This table reports calculated volume per atom, density and formation energy for 10 crystals of two elements. The calculations were made with MACE-MPA-0 in MACE 0.3.16.

<table>
<tr><th>crystal</th><th>volume per atom (Å³)</th><th>density (g/cm³)</th><th>formation energy (eV/atom)</th></tr>
<tr><td>CuSb4 (Ccce)</td><td>25.53</td><td>7.162</td><td>0.1396</td></tr>
<tr><td>Ge7Sn (I-42m)</td><td>24.67</td><td>5.276</td><td>0.0222</td></tr>
<tr><td>SnP2 (Pa-3)</td><td>21.44</td><td>4.663</td><td>-0.0104</td></tr>
<tr><td>NiGe (zinc blende)</td><td>19.33</td><td>5.641</td><td>0.2906</td></tr>
<tr><td>TaAs (rock salt)</td><td>17.92</td><td>11.858</td><td>0.0443</td></tr>
<tr><td>WMo (Amm2)</td><td>15.86</td><td>14.650</td><td>-0.0012</td></tr>
<tr><td>Al3Ni (Pnma)</td><td>14.54</td><td>3.987</td><td>-0.4093</td></tr>
<tr><td>Mn3Ir (P6_3/mmc)</td><td>11.79</td><td>12.568</td><td>-0.2099</td></tr>
<tr><td>PdO2 (rutile)</td><td>11.36</td><td>6.742</td><td>-0.4289</td></tr>
<tr><td>HfO2 (P4_2/nmc)</td><td>11.25</td><td>10.355</td><td>-3.6869</td></tr>
</table>

Among these crystals, the formation energy reaches its maximum of 0.2906 eV/atom for NiGe and its minimum of -3.6869 eV/atom for HfO2. As a tendency, the formation energy and the volume per atom rise together: the crystals whose formation energy is higher are mostly those whose volume per atom is larger. Compared with Ge7Sn, NiGe has a higher formation energy, 0.2906 eV/atom against 0.0222 eV/atom. Its volume per atom, however, is smaller: 19.33 Å³ for NiGe and 24.67 Å³ for Ge7Sn. TaAs and SnP2 also depart from the tendency. Although the formation energy of TaAs is higher, at 0.0443 eV/atom compared with -0.0104 eV/atom for SnP2, its volume per atom (17.92 Å³) is smaller than that of SnP2 (21.44 Å³).